Calculated ionisation energy and mean nearest-neighbour distance of films with (110) faces that contain arsenic

Below, 12 films with (110) faces that contain arsenic are listed together with their ionisation energy and mean nearest-neighbour distance. All values were obtained from calculations with PBE in the unnamed code.

| crystal | crystal structure | film | ionisation energy (eV) | mean nearest-neighbour distance (Å) |
|---|---|---|---|---|
| Al2AsP(110) | – | 8 Å, As at the surface | 5.46 | 2.374 |
| BAs(110) | zinc blende | 11.9 Å | 5.12 | 2.054 |
| In3As2P(110) | – | 13 Å, P at the surface | 4.98 | 2.622 |
| AlAs(110) | zinc blende | 22.3 Å | 5.32 | 2.469 |
| In3SbAs2(110) | – | 13 Å, Sb at the surface | 4.52 | 2.681 |
| GaAs(110) | zinc blende | 12.2 Å | 4.90 | 2.471 |
| B7As2P5(110) | – | 11 Å, As at the surface | 5.23 | 1.947 |
| Ga2SbAs(110) | – | 9 Å, As at the surface | 4.54 | 2.546 |
| In2AsP(110) | – | 8 Å, As at the surface | 4.94 | 2.573 |
| Mg2As2O7(110) | C2/m | 15.5 Å | 7.58 | 1.764 |
| InAs(110) | zinc blende | 6.5 Å | 4.91 | 2.668 |
| Ga5Sb3As2(110) | – | 11 Å, As at the surface | 4.62 | 2.589 |

The ionisation energy ranges from 4.52 eV for In3SbAs2(110) to 7.58 eV for Mg2As2O7(110). In most cases, the ionisation energy is lower where the mean nearest-neighbour distance is larger. An exception is formed by In3As2P(110) and GaAs(110): In3As2P(110) has the larger mean nearest-neighbour distance (2.622 Å against 2.471 Å), yet its ionisation energy is higher (4.98 eV against 4.90 eV). Averaged over the 3 crystals that contain antimony, the ionisation energy is 4.56 eV, compared with 5.38 eV for the rest of the table.